Point defects in crystals that contain aluminium: outward shift of the neighbours and maximum shift of a host atom

For 7 point defects in crystals that contain aluminium, I computed the outward shift of the neighbours and maximum shift of a host atom with MACE 0.3.16 at the MACE-MPA-0 level, and the results are collected in the following table.

| crystal | crystal structure | defect | mean outward shift of neighbours (Å) | max. shift of a host atom (Å) |
|---|---|---|---|---|
| AlIn2P3 | P3m1 | P vacancy (next to 3 Al and 1 In), cell of 23 atoms | −0.201 | 0.88 |
| Ti3Al4Co | P3m1 | Co-on-Ti antisite (site 2 of 3), cell of 32 atoms | −0.054 | 0.12 |
| Al2GaN3 | Cmc2_1 | N vacancy (site 2 of 3), cell of 47 atoms | −0.088 | 0.18 |
| AlGaIn2As4 | R3m | Al-on-In antisite (site 1 of 2), cell of 32 atoms | −0.136 | 0.16 |
| Al3Ga2InN6 | P1 | Ga vacancy (site 2 of 2), cell of 35 atoms | 0.253 | 0.29 |
| ScAl2 | cubic Laves | Al vacancy, cell of 23 atoms | −0.102 | 0.11 |
| ScAlGa2O6 | R3 | Al-on-Sc antisite, cell of 40 atoms | −0.127 | 0.18 |

I find no clear connection between the maximum shift of a host atom and the outward shift of the neighbours of these crystals. Of the crystals in the table, the Ga vacancy in Al3Ga2InN6 has the largest outward shift of the neighbours (0.253 Å) and the P vacancy in AlIn2P3 the smallest (−0.201 Å).